**Results for crystals of space group Amm2: minimum direct gaps**

In the table, calculated values of the minimum direct gaps are given for 18 crystals of space group Amm2. The calculations were performed with VASP at the G0W0@PBE level. The calculations were based on structures relaxed in advance with PBE. The mean atomic mass is not a result of the calculations but follows directly from the chemical formula.

```
crystal,minimum direct gap (eV),mean atomic mass (u)
Na4Au2SbAs,0.5,85.32
In4AsP3,0.6,78.39
Ga3AlAs4,1.1,66.98
AlGa3As3P,1.4,61.49
Ga4AsP3,1.9,55.84
Al4AsP3,2.2,34.47
AlGa3P4,2.3,45.01
ZrTiPb2O6,3.0,64.95
GeSnO3,3.2,47.87
KLaTi2O6,3.9,36.97
Sr2ZrTiO6,4.0,41.03
HfGeO3,4.1,59.82
PbTiO3,4.3,60.61
RbTaO3,4.4,62.88
NaNbO3,4.5,32.78
SrTi2PbO6,4.5,48.65
CaTiO3,4.6,27.19
ZnBe3O4,5.9,19.55
```

A tendency is observed for the minimum direct gap to be smaller where the mean atomic mass is higher. RbTaO3 goes against this: its mean atomic mass is higher than that of Al4AsP3 (62.88 u against 34.47 u), yet its minimum direct gap is larger (4.4 eV against 2.2 eV). An exception is likewise recorded for PbTiO3 relative to AlGa3P4. The higher mean atomic mass belongs to PbTiO3, at 60.61 u against 45.01 u, yet a minimum direct gap of 4.3 eV is obtained for PbTiO3, which is larger than the 2.3 eV of AlGa3P4. The largest minimum direct gap in the table is found for ZnBe3O4 (5.9 eV), and the smallest for Na4Au2SbAs (0.5 eV). When the crystals are divided according to whether they contain oxygen, mean minimum direct gaps of 4.2 eV (for the 11 that do) and 1.4 eV (for the others) are found. In the series Al4AsP3 2.2 eV, Ga4AsP3 1.9 eV, In4AsP3 0.6 eV, where a single element is replaced by the next element down its group, the minimum direct gap falls at each step.